## Computed band gap, electron affinity and ionisation energy for films that contain aluminium

For 10 films that contain aluminium, we calculated the band gap, electron affinity and ionisation energy with PBE+D4, using CP2K, and the results are collected in the table below. The crystal structures used here had been relaxed beforehand with a different method, PBEsol.

| crystal | crystal structure | film | band gap (eV) | electron affinity (eV) | ionisation energy (eV) |
|---|---|---|---|---|---|
| GaAlN2(11-20) | R3m | 6.3 Å | 2.075 | 3.7 | 5.75 |
| AlGa3Sb4(010) | Cm | 10.8 Å | 0.491 | 4.0 | 4.54 |
| AlN(001) | rock salt | 16.2 Å | 3.582 | 1.2 | 4.83 |
| AlInTeC(11-20) | R3m | 7.1 Å | 0.446 | 4.1 | 4.57 |
| Al5As3P2(100) | Imm2 | 4.0 Å | 2.110 | 3.9 | 5.96 |
| AlBiO3(11-20) | R3c | 10.7 Å | 2.155 | 3.8 | 5.96 |
| Al3Ga2SbAs4(11-20) | R3m | 4.1 Å | 1.667 | 3.7 | 5.41 |
| AlSb(110) | zinc blende | 4.4 Å | 1.430 | 3.8 | 5.26 |
| GaAl3N4(11-20) | P3m1 | 7.8 Å | 2.479 | 3.2 | 5.70 |
| AlGa4As5(100) | I-4 | 9.0 Å | 0.823 | 4.0 | 4.87 |

The largest electron affinity in the table belongs to AlInTeC(11-20) (4.1 eV), and the smallest belongs to AlN(001) (1.2 eV). As a rule, though not without exceptions, a larger electron affinity goes along with a smaller band gap in this set. An exception is Al5As3P2(100): its electron affinity is larger than that of Al3Ga2SbAs4(11-20) (3.9 eV against 3.7 eV), yet its band gap is larger (2.110 eV against 1.667 eV). Averaged over the 3 crystals that contain nitrogen, the electron affinity is 2.7 eV, compared with 3.9 eV for the remaining ones.